Calculated band gaps of crystals that contain lead

Calculations with PBE in VASP 6.6.1 supply the band gaps of 6 crystals that contain lead, and these values make up the table below. The geometries were not optimized anew: they had been relaxed beforehand with PBE+D3(BJ). The mean atomic mass requires no calculation of the kind described above, since it is fixed by the formula.

<table>
<tr><th>crystal</th><th>band gap (eV)</th><th>mean atomic mass (u)</th></tr>
<tr><td>SnPbBr6 (R3)</td><td>1.58</td><td>101</td></tr>
<tr><td>TiPbI3Cl3 (P3)</td><td>1.16</td><td>93</td></tr>
<tr><td>ZnPbSe2 (R3m)</td><td>0.62</td><td>108</td></tr>
<tr><td>SiPbAs2 (R3m)</td><td>0.00</td><td>96</td></tr>
<tr><td>GePbAs2 (R3m)</td><td>0.00</td><td>107</td></tr>
<tr><td>PbSO (P4/nmm)</td><td>0.00</td><td>85</td></tr>
</table>

No consistent connection between the band gap and the mean atomic mass can be discerned in these data.

Band gaps calculated with PBE are usually smaller than measured ones.